For 13 crystals of space group I-42d, the volume per atom and formation energy were calculated with PET-OMat-S+D3(BJ) using UPET 0.3.1. The results are collected in the following table.

```
crystal,volume per atom (Å³),formation energy (eV/atom)
Ga2BiSb,30.5,0.0119
GaAuTe2,29.9,-0.1551
LiBS2,14.2,-0.9421
Al2BiSb,30.6,0.0698
CuBS2,13.7,-0.4569
AgBS2,15.7,-0.3472
CdPbAs2,29.9,0.1212
CuInS2,20.9,-0.5472
MgPbP2,26.1,-0.0558
AlCuTe2,26.8,-0.2533
Cd2SeS,26.9,-0.6154
MgGeSb2,31.1,0.0126
NaInSe2,29.4,-0.7910
```

Crystals with a higher formation energy tend to have a larger volume per atom as well, although the relation is not strict. A counterexample is provided by AgBS2 and NaInSe2. The former has the higher formation energy, -0.3472 eV/atom as opposed to -0.7910 eV/atom, but the smaller volume per atom, 15.7 Å³ as opposed to 29.4 Å³. The comparison between CuBS2 and Cd2SeS yields an additional exception, since CuBS2 combines the higher formation energy (-0.4569 eV/atom versus -0.6154 eV/atom) with a volume per atom that is smaller than that of Cd2SeS (13.7 Å³ versus 26.9 Å³).